Calculated lattice parameter a and density of states near the Fermi level for crystals of the CsCl type that contain nickel

Calculations with AM05 in VASP 6.6.1 provide the lattice parameter a and density of states near the Fermi level of the 8 crystals of the CsCl type that contain nickel compiled below.

```
crystal	a (Å)	DOS within 0.2 eV of the Fermi level (states/eV per atom)
AlNi	2.862	0.41
GaNi	2.870	0.42
BeNi	2.584	0.48
MnNi	2.867	0.78
ZrNi	3.165	1.13
TiNi	2.968	1.37
NiCu	2.786	1.58
FeNi	2.804	1.63
```

Sorting the crystals by density of states near the Fermi level does not produce any clear ordering in lattice parameter a. The density of states near the Fermi level ranges from 0.41 states/eV per atom for AlNi to 1.63 states/eV per atom for FeNi.